Using PBEsol calculations run in GPAW, the mean nearest-neighbour distance and surface energy were determined for 10 films that contain nickel. The results are shown below.

| crystal | crystal structure | film | mean nearest-neighbour distance (Å) | surface energy (J/m²) |
|---|---|---|---|---|
| NiS2(001) | Pa-3 | 5.5 Å | 2.1720 | 0.3 |
| CoNi(11-20) | R-3m | 3.7 Å | 2.3199 | 2.8 |
| TiNiSi2(100) | Pmn2_1 | 3.8 Å | 2.3600 | 1.7 |
| ZnAl4Ni(100) | I422 | 6.0 Å | 2.4017 | 1.2 |
| NiCu5(100) | C2/m | 4.1 Å | 2.4407 | 1.7 |
| VNiTe4(010) | P2_1/m | 3.6 Å | 2.4687 | 0.4 |
| In3Ni2(10-10) | P-3m1 | 3.8 Å | 2.4787 | 1.4 |
| YNi(010) | Pnma | 8.1 Å | 2.5446 | 1.5 |
| NiW(110) | P4/mmm | 9.3 Å | 2.5464 | 3.1 |
| MgNi(110) | CsCl type | 10.6 Å | 2.5574 | 1.4 |

Among all entries, the largest mean nearest-neighbour distance is found for MgNi(110) and the smallest mean nearest-neighbour distance for NiS2(001), with values of 2.5574 Å and 2.1720 Å respectively. Neither a rising nor a falling tendency of the surface energy with the mean nearest-neighbour distance can be made out in these data. The mean nearest-neighbour distance is nearly identical for NiW(110) and MgNi(110), at 2.5464 Å and 2.5574 Å, but their surface energy differs markedly, being 3.1 J/m² and 1.4 J/m² respectively.